## Calculated volume per atom and density of crystals that contain cobalt

We ran SevenNet-0 calculations in SevenNet on 11 crystals that contain cobalt and collected their volume per atom and density in the table below.

| crystal | structure | volume per atom (Å³) | density (g/cm³) |
|---|---|---|---|
| Co2NiW3 | P-3m1 | 13.28 | 15.17 |
| Fe5Co2Pd2Pt | Amm2 | 13.11 | 10.19 |
| CoPd | P-3m1 | 13.58 | 10.11 |
| CoNiCuRh | C2 | 12.10 | 9.75 |
| CoNiPt2Si4 | Pm | 13.59 | 9.47 |
| HfCo2PtSi4 | Pm | 13.94 | 8.99 |
| ZnFeCo2 | P4/mmm | 11.62 | 8.54 |
| Mn3Co2Ni | P-3m1 | 12.37 | 7.64 |
| Zr2CoSi2 | C2/m | 16.11 | 6.13 |
| ScCo2Si2 | I4/mmm | 13.70 | 5.31 |
| Mg2ZnCoF8 | P-1 | 11.75 | 3.83 |

Do not look for a trend between the density and the volume per atom here, because the table does not show one. Keep in mind that density equals mean atomic mass over volume per atom. In u and Å³ this needs a factor of 1.6605 to come out in g/cm³. No crystal in the table has a volume per atom above that of Zr2CoSi2 (16.11 Å³) or below that of ZnFeCo2 (11.62 Å³).